### Computed bulk modulus and Debye temperature of crystals of space group Pm

We run SevenNet 0.13.0 with SevenNet-l3i5 on 8 crystals of space group Pm and report their calculated bulk modulus and Debye temperature in the table.

| crystal | bulk modulus (GPa) | elastic Debye temperature (K) |
|---|---|---|
| Ni3PtSi3Ge | 156.1 | 340.65 |
| La8SeS7O4 | 55.9 | 254.47 |
| Ca2ZrSnO6 | 115.9 | 428.09 |
| Mg3PbTe2Se2 | 30.5 | 121.48 |
| Si2GeSnO8 | 233.9 | 784.87 |
| Zn6WMoN8 | 125.9 | 355.65 |
| Nb2WCN2 | 273.3 | 415.17 |
| Ga3AlN4 | 176.6 | 634.41 |

A higher bulk modulus tends to go with a higher Debye temperature in this set. An exception is Ni3PtSi3Ge, whose bulk modulus of 156.1 GPa is higher than that of Ca2ZrSnO6 (115.9 GPa), while its Debye temperature, 340.65 K, is lower than that of Ca2ZrSnO6, 428.09 K.

The 3 crystals that contain nitrogen have a mean bulk modulus of 191.9 GPa, the others one of 118.5 GPa. The bulk modulus reaches its maximum for Nb2WCN2 (273.3 GPa) and its minimum for Mg3PbTe2Se2 (30.5 GPa).